### Table of shear modulus and maximum zone-centre phonon frequency without LO shift for crystals that contain platinum

Each of the 11 crystals that contain platinum in the table was calculated with EAM in LAMMPS 22 Jul 2025, and the rows give the resulting shear modulus and maximum zone-centre phonon frequency without LO shift.

<table>
<tr><th>crystal</th><th>shear modulus (GPa)</th><th>max. phonon at Γ, no LO shift (cm⁻¹)</th></tr>
<tr><td>CuPt8 (I4/mmm)</td><td>72.42</td><td>183.7</td></tr>
<tr><td>Fe3Ag4Pd3Pt2 (P2/m)</td><td>57.77</td><td>223.7</td></tr>
<tr><td>Fe3CoPt8 (P2/m)</td><td>73.52</td><td>224.8</td></tr>
<tr><td>Cu3AgPt2 (Pm)</td><td>43.43</td><td>242.8</td></tr>
<tr><td>CoNi2Pt2 (Imm2)</td><td>54.78</td><td>269.6</td></tr>
<tr><td>Co2Cu4PdPt (P4mm)</td><td>47.20</td><td>270.5</td></tr>
<tr><td>Fe2CoPt (Pmmm)</td><td>40.34</td><td>280.7</td></tr>
<tr><td>Al4NiPt (I422)</td><td>7.73</td><td>284.0</td></tr>
<tr><td>NiCu6Pt (P4/mmm)</td><td>59.43</td><td>287.1</td></tr>
<tr><td>Co2Ni2Pt (R3m)</td><td>60.90</td><td>301.1</td></tr>
<tr><td>CoNi6Pt (Fm-3m)</td><td>76.13</td><td>311.6</td></tr>
</table>

The highest maximum zone-centre phonon frequency without LO shift in this set belongs to CoNi6Pt (311.6 cm⁻¹) and the lowest to CuPt8 (183.7 cm⁻¹). In these data the maximum zone-centre phonon frequency without LO shift does not follow the shear modulus in any evident way. Splitting the table into the 5 crystals that contain nickel and the rest gives mean maximum zone-centre phonon frequency without LO shift values of 290.7 cm⁻¹ and 237.7 cm⁻¹.